Data set of ionisation energy and surface energy for films with (110) faces

Here you will find calculated values of the ionisation energy and surface energy for 9 films with (110) faces. The calculations were done with PBEsol in VASP.

```
crystal,crystal structure,film,ionisation energy (eV),surface energy (J/m²)
BeSiAs2(110),I-42d,15.1 Å,5.12,1.0
RbI(110),CsCl type,9.2 Å,4.92,0.1
PbS(110),rock salt,18.8 Å,4.26,0.5
InAs(110),zinc blende,6.5 Å,4.91,0.6
NaBr(110),rock salt,16.7 Å,5.96,0.3
Mg4ZnO5(110),C2/m,11.3 Å,5.09,2.4
NbVO4(110),I4_1md,4.7 Å,5.09,1.1
Li2ClF(110),P4/mmm,11.8 Å,7.42,-0.1
TaNO(110),C2/m,3.7 Å,6.40,0.9
```

Knowing the surface energy of a crystal in this set does not tell you much about its ionisation energy. The highest ionisation energy in the table belongs to Li2ClF(110), at 7.42 eV. The lowest belongs to PbS(110), at 4.26 eV.